Results for point defects in crystals that contain oxygen: change in volume per atom and distance to the site's neighbours

Below are 10 point defects in crystals that contain oxygen with their change in volume per atom and distance to the site's neighbours. The values come from calculations with MACE-MPA-0+D3(BJ), run in MACE 0.3.16.

```
crystal,crystal structure,defect,change in volume (%),mean distance to neighbours (Å)
GeO2,P4_12_12,"P-doped, cell of 24 atoms",-4.3,1.55
Ca3P2O8,R-3m,12.5% Si,0.9,1.64
MgZn4O5,R3m,"In-doped, cell of 30 atoms",2.3,2.09
In2O3,R-3c,"Sn-doped, cell of 40 atoms",-0.3,2.13
ZrHfO4,Pban,"In-doped, cell of 24 atoms",2.2,2.13
BaZrO3,Cmmm,"25% In, +0.8% biaxial strain in the (110) plane",0.7,2.17
BaSrZrHfO6,P4/mmm,"La-doped, cell of 40 atoms",4.1,2.28
ThSiO4,I4_1/amd,"Y-doped, cell of 48 atoms",-0.8,2.39
Cu3AgO2,R-3m,"Hg-doped, cell of 24 atoms",2.7,2.51
SrTiO3,cubic perovskite,25% La,0.3,2.74
```

SrTiO3 with 25% La has the largest distance to the site's neighbours in the table, 2.74 Å. P-doped GeO2 has the smallest distance to the site's neighbours, 1.55 Å. The distance to the site's neighbours and the change in volume per atom show no clear relation here.